Here 10 crystals that contain tungsten are compared by their density of states near the Fermi level and density, each value calculated with rVV10 as implemented in the unnamed plane-wave code.

| crystal | DOS within 0.2 eV of the Fermi level (states/eV per atom) | density (g/cm³) |
|---|---|---|
| TaWO4 (P-6m2) | 0.506 | 9.76 |
| PtWSe4 (P2/m) | 0.558 | 8.51 |
| NbWTe4 (P-6m2) | 0.573 | 7.96 |
| PtWSe2S2 (C2/m) | 0.483 | 7.80 |
| NbWTeSe3 (P3m1) | 0.619 | 7.58 |
| ReWS4 (P-6m2) | 0.651 | 7.43 |
| WSnSe2S2 (P-3m1) | 0.308 | 6.44 |
| WMoSe6 (Amm2) | 0.512 | 6.11 |
| ZrWS4 (P2/m) | 0.586 | 5.48 |
| WMoS6 (Amm2) | 0.328 | 4.27 |

Reading down the column, TaWO4 has the highest density, 9.76 g/cm³, and WMoS6 the lowest, 4.27 g/cm³. If the crystals are sorted by density of states near the Fermi level, the density column does not follow in any clear way. Similar density of states near the Fermi level does not guarantee similar density, as TaWO4 (0.506 states/eV per atom, 9.76 g/cm³) and WMoSe6 (0.512 states/eV per atom, 6.11 g/cm³) show.